## Crystals that contain gallium: minimum direct gaps

We run r2SCAN+rVV10 calculations in VASP on 9 crystals that contain gallium and collect their minimum direct gaps in the table below. We take the crystal structures as relaxed beforehand with r2SCAN, and compute everything here on top of them. We don't compute the mean atomic mass. It follows directly from the chemical formula.

```
crystal,minimum direct gap (eV),mean atomic mass (u)
GaSb (R-3m),0.32,95.74
Ga2CuAuS4 (I-4),0.78,66.03
GaAl3N4 (P3m1),3.87,25.84
Al3Ga4As7 (Cm),1.56,63.16
AlGaIn2O6 (P-6m2),2.79,42.23
GaInCdS4 (P222),1.96,60.74
ScGaIn2N4 (I-4m2),1.03,50.04
Al2GaIn2P5 (R3m),1.52,50.82
ScAlGa2N4 (Pm),3.17,33.43
```

If we scan the minimum direct gap column, GaAl3N4 comes out on top and GaSb ends up at the bottom. The table shows a clear tendency. Crystals whose minimum direct gap is larger mostly have a mean atomic mass that is lower. Take Al3Ga4As7 and ScGaIn2N4. The minimum direct gap of Al3Ga4As7 is larger, 1.56 eV against 1.03 eV, but its mean atomic mass, 63.16 u, is higher than that of ScGaIn2N4, 50.04 u. We get a mean minimum direct gap of 2.58 eV for the 5 crystals that contain aluminium and 1.02 eV for all the others.